# Overview of work function, mean nearest-neighbour distance and surface energy in films with (100) faces

For 10 films with (100) faces, the table gives the work function, mean nearest-neighbour distance and surface energy calculated with PBEsol in the unnamed code.

| crystal | crystal structure | film | work function (eV) | mean nearest-neighbour distance (Å) | surface energy (J/m²) |
|---|---|---|---|---|---|
| HfVO4(100) | P2_1 | 14.4 Å | 5.13 | 1.9237 | 1.231 |
| Ti2BC(100) | P2_1/m | 8.7 Å | 3.20 | 2.0005 | 1.870 |
| ZrTa2C3(100) | P2_1/m | 5.5 Å | 3.60 | 2.0971 | 3.516 |
| Fe2Co4Ni(100) | C2/m | 5.0 Å | 4.69 | 2.3859 | 2.939 |
| SrRu2As2(100) | I4/mmm | 6.2 Å | 4.01 | 2.5553 | 1.569 |
| WMo(100) | C2/m | 4.4 Å | 4.55 | 2.5652 | 3.219 |
| ZrPtGe2(100) | Pmn2_1 | 6.1 Å | 4.44 | 2.6275 | 1.335 |
| In3Ru(100) | P4_2/mnm | 17.5 Å | 4.10 | 2.6550 | 1.547 |
| AuSn4(100) | Ccce | 9.8 Å | 4.30 | 2.7651 | 0.675 |
| Ti2In5(100) | P4/mbm | 5.0 Å | 3.92 | 2.8518 | 1.320 |

In these data, work function and surface energy do not appear to be related in any clear way. Work function ranges from 3.20 eV for Ti2BC(100) to 5.13 eV for HfVO4(100).